**Computed density and volume per atom for crystals of space group Cm**

For 8 crystals of space group Cm, the density and volume per atom were calculated with PBE, using VASP. The results are given in the following table. Values of the mean atomic mass were taken from the chemical formula and did not come from the calculations.

```
crystal,mean atomic mass (u),density (g/cm³),volume per atom (Å³)
Mg,24.30,1.8,23.0
Mg5ZnS6,31.61,2.3,22.6
AlB3P4,22.91,2.7,13.8
Al8N7,20.93,3.1,11.3
Sc3Al13N16,22.18,3.2,11.3
Ga4AsP3,55.84,4.3,21.6
MgBe2Te3,70.85,4.5,26.2
In5Bi7Te5Se7,134.49,7.0,32.0
```

Separating the 3 crystals that contain aluminium from the others gave a mean volume per atom of 12.1 Å³ for the former and 25.1 Å³ for the latter. In most cases, a larger volume per atom was accompanied by a higher mean atomic mass. A comparison of Mg and Ga4AsP3 gave a contrary result: Mg had a larger volume per atom (23.0 Å³, against 21.6 Å³ for Ga4AsP3), but its mean atomic mass was lower (24.30 u, against 55.84 u).